# Computed minimum direct gaps for crystals of three elements

We calculated the minimum direct gaps of 9 crystals of three elements with PBEsol, running the calculations in FLEUR. The table gathers the results. Note the difference in origin: the mean atomic mass follows from the formula, not from the calculations.

\begin{tabular}{lrr}
\hline
crystal & minimum direct gap (eV) & mean atomic mass (u) \\
\hline
NaGaO2 (R-3m) & 3.36 & 31.18 \\
CaBe2As2 (P-3m1) & 1.34 & 41.59 \\
AlBN2 (P-4m2) & 2.93 & 16.45 \\
LaPtSb (half-Heusler) & 0.26 & 151.92 \\
BaSrO2 (P-6m2) & 2.86 & 64.24 \\
KAgO2 (Cmcm) & 1.47 & 44.74 \\
SnSb2O6 (P-31m) & 1.49 & 50.91 \\
Cs2PbCl6 (Fm-3m) & 1.33 & 76.19 \\
MgHfO3 (cubic perovskite) & 1.06 & 50.16 \\
\hline
\end{tabular}

Start by finding the ends of the range. NaGaO2 has the largest minimum direct gap in the table, 3.36 eV, and LaPtSb has the smallest minimum direct gap, 0.26 eV. There is a tendency here, though not a strict law. A larger minimum direct gap generally goes with a lower mean atomic mass. BaSrO2 and CaBe2As2 run against this tendency. BaSrO2 has the larger minimum direct gap of the two (2.86 eV and 1.34 eV), while its mean atomic mass is higher (64.24 u and 41.59 u).